Computed values of elastic constant C12 and minimum optical phonon frequency for crystals of space group F-43m

The following table gives the calculated elastic constant C12 and minimum optical phonon frequency of 8 crystals of space group F-43m. The calculations were carried out with MACE-MPA-0 in MACE. It should be borne in mind that the mean atomic mass is determined by the chemical formula alone and was not calculated.

```
crystal   C12 (GPa)  min. optical phonon at Γ (cm⁻¹)  mean atomic mass (u)
ScTiIr6B        197                            90.63                   140
TaPd5           152                           −73.71                   119
TaAlCuAg        151                           115.95                    95
GaFeNiPt        202                           107.31                    95
LiAlPtSn         85                            90.79                    87
Mn2FeSb         106                           151.20                    72
Cr2AlCo         100                           164.60                    47
Al2AsP           75                            84.66                    40
```

The values of the elastic constant C12 extend from 75 GPa, obtained for Al2AsP, up to 202 GPa, obtained for GaFeNiPt. The elastic constant C12 and the mean atomic mass are broadly related in the same sense, a higher elastic constant C12 usually going with a higher mean atomic mass. Comparison of GaFeNiPt with TaPd5 shows a departure from this pattern. The elastic constant C12 of GaFeNiPt is higher (202 GPa compared with 152 GPa), whereas its mean atomic mass is lower (95 u compared with 119 u). The 4 crystals that contain aluminium have a mean elastic constant C12 of 103 GPa, while the mean for the remaining crystals is 164 GPa. In the table, imaginary phonon frequencies are listed as negative values, and any such value indicates that the structure is not stable in the form considered.